The following table summarises calculated effective electron mass and formation energy for 11 crystals that contain nitrogen, obtained with rev-vdW-DF2 in Quantum ESPRESSO.

```
crystal,electron mass (mₑ),formation energy (eV/atom)
AlBN2 (Cm),1.536,-1.058
B6AsN5 (P-6m2),0.092,-0.159
Ga2InN3 (P6_3/mcm),0.125,0.045
Al3B5N8 (Amm2),0.517,-0.968
Ge2BrN (Pmn2_1),0.298,-0.183
AlGaB2N4 (Pmm2),0.519,-0.257
Al3Ga5N8 (Pmm2),0.216,-0.521
AlBN2 (Pmm2),0.480,-0.914
Al2B2AsN3 (P-6m2),0.162,1.255
Al2GaBN4 (Pmm2),0.351,-0.566
ScBN2 (Cm),0.816,-1.238
```

In these crystals, a higher formation energy generally goes along with a smaller effective electron mass. The trend does not hold for every pair. For AlGaB2N4 the formation energy is -0.257 eV/atom, higher than the -0.914 eV/atom of AlBN2 (Pmm2), but the effective electron mass of AlGaB2N4 is 0.519 mₑ, which is larger than the 0.480 mₑ found for AlBN2 (Pmm2). Among all entries, the highest formation energy is found for Al2B2AsN3 and the lowest formation energy for ScBN2, with values of 1.255 eV/atom and -1.238 eV/atom respectively.